Density of states near the Fermi level and work function for a set of films with (010) faces that contain germanium

Calculations with LDA in VASP 6.6.1 gave the density of states near the Fermi level and work function of the 11 films with (010) faces that contain germanium in this table. The structures had been relaxed beforehand with a different method, r2SCAN.

```
crystal,crystal structure,film,DOS within 0.2 eV of the Fermi level (states/eV per atom),work function (eV)
Cu2GeSe3(010),Imm2,17.5 Å,0.14,5.0
CoPtSiGe(010),Pmc2_1,12.1 Å,0.37,5.0
TiGe2(010),Fddd,10.7 Å,0.54,4.8
NiPdGe2(010),P2_1/m,7.0 Å,0.44,4.8
Pd2SiGe(010),Pmc2_1,18.5 Å,0.38,4.7
MoSiGe(010),Fdd2,8.8 Å,0.62,4.6
Ti2SiGe(010),C2/m,9.1 Å,0.93,4.3
ScZrGa2Ge2(010),Amm2,9.7 Å,0.47,4.3
TiNiGe2(010),Pmn2_1,11.5 Å,0.59,4.3
TiSiGe(010),Fdd2,8.6 Å,0.76,4.0
Ca2GeSn(010),Amm2,9.3 Å,0.65,3.6
```

The highest density of states near the Fermi level belongs to Ti2SiGe(010), at 0.93 states/eV per atom, and the lowest density of states near the Fermi level to Cu2GeSe3(010), at 0.14 states/eV per atom. Where the work function is larger, the density of states near the Fermi level tends to be lower.

An exception: MoSiGe(010) has a larger work function than ScZrGa2Ge2(010) (4.6 eV against 4.3 eV), and still its density of states near the Fermi level of 0.62 states/eV per atom is higher than that of ScZrGa2Ge2(010), 0.47 states/eV per atom. Those that contain titanium, 4 in all, average 0.71 states/eV per atom in density of states near the Fermi level. The remaining crystals average 0.44 states/eV per atom.